Results for crystals of two elements: mean nearest-neighbour distance, bulk modulus and density

Calculated with PET-OMAD-S+D3(BJ) in UPET, the mean nearest-neighbour distance, bulk modulus and density of 9 crystals of two elements are collected in the table below.

| crystal | structure | mean nearest-neighbour distance (Å) | bulk modulus (GPa) | density (g/cm³) |
|---|---|---|---|---|
| LiBr | rock salt | 2.653 | 31 | 3.9 |
| CdTe | wurtzite | 2.776 | 45 | 6.0 |
| SrSe | rock salt | 3.056 | 53 | 4.8 |
| InAs | zinc blende | 2.611 | 58 | 5.8 |
| CuCl | zinc blende | 2.264 | 70 | 4.6 |
| InN | zinc blende | 2.147 | 138 | 7.0 |
| InN | wurtzite | 2.145 | 139 | 7.0 |
| OsAs2 | Pnnm | 2.421 | 178 | 11.5 |
| ScN | rock salt | 2.213 | 205 | 4.5 |

Where the bulk modulus is higher, the mean nearest-neighbour distance is usually smaller. SrSe and LiBr run against this tendency: SrSe has the higher bulk modulus (53 GPa against 31 GPa), yet its mean nearest-neighbour distance is larger, 3.056 Å against 2.653 Å.